# Results for crystals of space group P-3m1: elastic constant C44, formation energy, longitudinal speed of sound and density

The table gives elastic constant C44, formation energy, longitudinal speed of sound and density of 10 crystals of space group P-3m1. These are calculated values, obtained with PBE in VASP 6.6.1.

| crystal | C44 (GPa) | formation energy (eV/atom) | longitudinal speed of sound (km/s) | density (g/cm³) |
|---|---|---|---|---|
| Gd2O3 | 68.5 | -3.445 | 4.734 | 8.321 |
| LaYGa2O6 | 91.0 | -2.654 | 6.261 | 5.661 |
| MgCd2Se2S | 32.2 | -0.723 | 4.421 | 5.575 |
| MgSn2Se2S | 35.8 | -0.658 | 4.256 | 5.044 |
| CeCuGeH | 69.3 | -0.567 | 4.825 | 7.341 |
| Cd2PbSe3 | 27.3 | -0.508 | 3.498 | 7.213 |
| CsAu3Se2 | 4.7 | -0.498 | 1.235 | 7.048 |
| ZnPtSn2 | 28.7 | -0.321 | 3.243 | 9.473 |
| NiCuTe2 | 26.3 | -0.098 | 3.944 | 7.943 |
| SiGe | 43.4 | 0.034 | 6.185 | 3.808 |

The elastic constant C44 ranges from 4.7 GPa for CsAu3Se2 to 91.0 GPa for LaYGa2O6. In most cases, a higher elastic constant C44 goes with a higher longitudinal speed of sound. The trend fails for ZnPtSn2 and NiCuTe2. Of the two, ZnPtSn2 has the higher elastic constant C44, at 28.7 GPa against 26.3 GPa. Yet its longitudinal speed of sound of 3.243 km/s is lower than the 3.944 km/s of NiCuTe2. For crystals that contain selenium (4 of them), the average elastic constant C44 is 25.0 GPa. For the others it is 54.5 GPa.